The following table contains Poisson's ratio, Young's modulus and formation energy for 9 crystals that contain niobium. The values were calculated with SIESTA at the WC level. Mean atomic masses are obtained from the formulas alone and were not calculated.

| crystal | structure | Poisson's ratio | Young's modulus (GPa) | mean atomic mass (u) | formation energy (eV/atom) |
|---|---|---|---|---|---|
| TaNb | CsCl type | 0.3846 | 137.8 | 136.93 | 0.00 |
| NbWSi | P-62m | 0.2860 | 312.8 | 101.61 | -0.47 |
| NbFeSb | half-Heusler | 0.3008 | 217.3 | 90.17 | -0.32 |
| NbZn3 | Cu3Au type | 0.2514 | 216.5 | 72.26 | -0.16 |
| TaNbAl2O8 | Cm | 0.3141 | 206.8 | 37.98 | -2.97 |
| Ti3NbN4 | Pm-3m | 0.2274 | 496.3 | 36.57 | -1.96 |
| TaNbP2O10 | P4mm | 0.2905 | 180.8 | 35.41 | -2.54 |
| NbAlO4 | P2/c | 0.3036 | 244.7 | 30.65 | -2.92 |
| ScNbB4 | P6/mmm | 0.1290 | 551.9 | 30.18 | -0.99 |

The highest Young's modulus in the table is found for ScNbB4 (551.9 GPa), the lowest for TaNb (137.8 GPa). Crystals with a higher Young's modulus tend to have a lower Poisson's ratio. An exception is formed by NbAlO4 and NbZn3: the Young's modulus of NbAlO4 (244.7 GPa) is higher than that of NbZn3 (216.5 GPa), yet its Poisson's ratio (0.3036) is higher than that of NbZn3 (0.2514). The mean Young's modulus amounts to 175.1 GPa among the 3 crystals that contain tantalum and to 339.9 GPa among the rest.